This table collects the distance to the site's neighbours and substitution energy of 11 indium-doped crystals. Each value was calculated in SevenNet with SevenNet-0+D3(BJ).

```
crystal    crystal structure                                                               defect  mean distance to neighbours (Å)  substitution energy (eV)
TiGeO4                  Cmmm                                           In-doped, cell of 24 atoms                           2.1344                      2.01
SiGe4Sn                 P3m1                                           In-doped, cell of 36 atoms                           2.6034                      0.37
Zn5CdTe5S               P3m1                                           In-doped, cell of 48 atoms                           2.7961                      0.00
SiC                    I-4m2  In-doped, +0.5% biaxial strain in the (001) plane, cell of 32 atoms                           2.1319                      3.52
SiS2                  P2_1/c                                           In-doped, cell of 36 atoms                           2.4668                      1.08
SnS2               CdI2 type                                           In-doped, cell of 27 atoms                           2.6326                      0.16
CdCl2                   R-3m                                           In-doped, cell of 36 atoms                           2.5741                     -0.16
TiO2                I4_1/amd  In-doped, +2.4% biaxial strain in the (001) plane, cell of 24 atoms                           2.0346                      5.21
ScNbSi2O8              I-4m2                                           In-doped, cell of 36 atoms                           1.9712                      6.89
ZrZnO3                   R3c                                           In-doped, cell of 40 atoms                           2.1250                      0.37
SrF2                fluorite                                           In-doped, cell of 24 atoms                           2.5164                      5.55
```

Of all entries, In-doped ScNbSi2O8 shows the highest substitution energy and In-doped CdCl2 the lowest, with values of 6.89 eV and -0.16 eV. A crystal with a larger distance to the site's neighbours usually has a lower substitution energy, with some exceptions. In-doped SrF2 and In-doped ZrZnO3 run against this tendency. In-doped SrF2 has the larger distance to the site's neighbours of the two (2.5164 Å and 2.1250 Å), while its substitution energy is higher (5.55 eV and 0.37 eV). Likewise, In-doped SnS2 has a larger distance to the site's neighbours than In-doped CdCl2 (2.6326 Å versus 2.5741 Å), while its substitution energy is higher, at 0.16 eV against -0.16 eV. Only neutral defects are considered, and their energies assume atoms exchanged with the pure elements.